### Table: distance to the site's neighbours and change in volume per atom of point defects in crystals that contain tin

The table below lists the distance to the site's neighbours and change in volume per atom of 9 point defects in crystals that contain tin, all calculated with PBEsol in VASP 6.6.1.

| crystal | crystal structure | defect | mean distance to neighbours (Å) | change in volume (%) |
|---|---|---|---|---|
| SiGe2Sn | P-4m2 | 25% Ga | 2.45 | -2.86 |
| Sn3Pb4Se5S2 | Imm2 | Al-doped, cell of 28 atoms | 2.66 | -1.45 |
| Zr2SnC | P6_3/mmc | 12.5% Ga | 3.19 | -0.66 |
| Si7SnC8 | R3m | 4.17% N | 2.02 | -0.56 |
| CdSnO3 | R32 | 8.33% N | 2.17 | 0.55 |
| CuAuSn2 | P-3m1 | 11.1% Hg | 2.85 | 1.03 |
| Si5SnN8 | Pm | 6.25% O | 1.69 | 1.87 |
| SiGe6Sn5 | P3m1 | 20% Sb | 2.71 | 2.14 |
| Si3Ge4Sn | Amm2 | 25% Sb, +2.4% biaxial strain in the (001) plane | 2.68 | 3.99 |

No clear relation between the distance to the site's neighbours and the change in volume per atom was seen in this table.